Calculations with MACE-MPA-0, performed in MACE, provide the formation energy and lattice parameter a of the 7 crystals of space group Fd-3m that contain nitrogen gathered in the following table. Note that the mean atomic mass is determined by the composition, not by the calculations.

```
crystal	mean atomic mass (u)	formation energy (eV/atom)	a (Å)
Zr3N4	47.10	-1.4901	9.18
Sn3N4	58.88	0.1244	9.06
Hf3N4	84.50	-1.6997	9.02
TiNbN2	42.20	-1.3820	8.67
ScAlN2	24.99	-1.5580	8.63
Ge3N4	39.13	0.0177	8.32
Si3N4	20.04	-1.0167	7.81
```

In terms of lattice parameter a, the table spans from Si3N4, at 7.81 Å, up to Zr3N4, at 9.18 Å. In most cases, a crystal with a larger lattice parameter a than another also has a higher mean atomic mass.

An example of an exception is provided by Zr3N4 and Hf3N4. The lattice parameter a is larger for Zr3N4 (9.18 Å) than for Hf3N4 (9.02 Å), but the mean atomic mass is lower for Zr3N4, at 47.10 u against 84.50 u. A consistent rise in lattice parameter a appears down the group in the series Si3N4 7.81 Å, Ge3N4 8.32 Å, Sn3N4 9.06 Å.